**Calculated degree of spin polarisation near the Fermi level and maximum atomic spin moment for crystals of space group P4mm**

Below are degree of spin polarisation near the Fermi level and maximum atomic spin moment of 6 crystals of space group P4mm. All values come from LDA calculations run in CP2K. Structures were relaxed beforehand with PBE.

| crystal | degree of spin polarisation (%) | max. spin moment of an atom (μB) |
|---|---|---|
| VBiO3 | 82 | 1.8 |
| MnBiO3 | 82 | 3.8 |
| Co2SeI2O | 49 | 1.0 |
| V2SeI2O | 18 | 1.6 |
| Mn3GaFe3Ge | 12 | 2.3 |
| Mn2Al2GaGe | 7 | 2.2 |

In this set, the maximum atomic spin moment does not follow the degree of spin polarisation near the Fermi level in any clear way.